Calculated band gap and effective electron mass for 13 crystals of four elements are tabulated here. Method: revPBE, program: GPAW 26.7.0. Structures were relaxed beforehand with PBEsol. The mean atomic mass follows directly from the formula and is not a calculated value.

<table>
<tr><th>crystal</th><th>mean atomic mass (u)</th><th>band gap (eV)</th><th>electron mass (mₑ)</th></tr>
<tr><td>Sc2AlBiO6 (R3)</td><td>42.2</td><td>2.59</td><td>0.89</td></tr>
<tr><td>BaCu4PbO4 (I-4m2)</td><td>66.3</td><td>1.43</td><td>0.85</td></tr>
<tr><td>Sr2ScNbO6 (Amm2)</td><td>40.9</td><td>1.63</td><td>1.18</td></tr>
<tr><td>BaCaCu4O4 (I-4m2)</td><td>49.6</td><td>1.57</td><td>0.38</td></tr>
<tr><td>Ca2ZrHfO6 (P4/mmm)</td><td>44.6</td><td>3.53</td><td>0.52</td></tr>
<tr><td>TiSnPb2O6 (P4mm)</td><td>67.7</td><td>1.73</td><td>0.81</td></tr>
<tr><td>BaSrTi2O6 (P4mm)</td><td>41.7</td><td>1.91</td><td>0.60</td></tr>
<tr><td>AlGaCu2O4 (P312)</td><td>36.0</td><td>1.49</td><td>0.56</td></tr>
<tr><td>Na6LiAuS4 (C2/m)</td><td>39.2</td><td>2.67</td><td>0.45</td></tr>
<tr><td>Ba2WTeO8 (I-4)</td><td>59.5</td><td>3.16</td><td>1.10</td></tr>
<tr><td>YAl4GaN6 (Cm)</td><td>29.2</td><td>2.83</td><td>0.27</td></tr>
<tr><td>TiSnPb2O6 (I4mm)</td><td>67.7</td><td>2.52</td><td>0.33</td></tr>
<tr><td>Sr2ZrHfO6 (P4/mmm)</td><td>54.1</td><td>3.56</td><td>0.51</td></tr>
</table>

Of all entries, Sr2ZrHfO6 has the largest band gap at 3.56 eV, while BaCu4PbO4 has the smallest at 1.43 eV. Knowing the band gap of a crystal here says little about its effective electron mass. Mean band gap: 1.50 eV for the 3 crystals that contain copper, 2.61 eV for the rest.

Calculated with revPBE, band gaps usually come out smaller than measured.